For 11 crystals of space group Imm2 that contain sulfur, the density and mean nearest-neighbour distance were calculated in SevenNet 0.13.0 at the SevenNet-l3i5 level and are listed in the table. The column for mean atomic mass is taken from the formula of each crystal rather than calculated.

| crystal | density (g/cm³) | mean nearest-neighbour distance (Å) | mean atomic mass (u) |
|---|---|---|---|
| HfReTe2S2 | 7.4 | 2.5446 | 114.00 |
| Cd2PbS3 | 5.0 | 2.6154 | 88.03 |
| Ag2GeTeS2 | 5.1 | 2.4258 | 80.02 |
| ZnCdHgS3 | 5.4 | 2.4780 | 79.09 |
| Zn5TeSe3S | 5.0 | 2.4790 | 72.35 |
| AlW2Mo2S8 | 5.9 | 2.3321 | 64.85 |
| Mg3Zn4Se4S3 | 3.8 | 2.4527 | 53.32 |
| Sr2RuS2O2 | 4.8 | 2.3160 | 53.20 |
| Mg5TeSe2S2 | 2.9 | 2.5378 | 47.12 |
| K4HfCS6 | 2.5 | 2.3861 | 44.94 |
| LiNbSO | 3.8 | 2.1300 | 36.98 |

At the two ends of the mean nearest-neighbour distance range are Cd2PbS3, with 2.6154 Å, and LiNbSO, with 2.1300 Å. There is a general tendency for the mean nearest-neighbour distance to be larger in crystals where the mean atomic mass is higher. An exception appears with Ag2GeTeS2, whose mean atomic mass of 80.02 u exceeds that of Mg5TeSe2S2 (47.12 u). Its mean nearest-neighbour distance, 2.4258 Å, is nevertheless smaller than that of Mg5TeSe2S2, 2.5378 Å. Some of these crystals exist only on paper, and calculations of this kind cannot tell whether they can be made.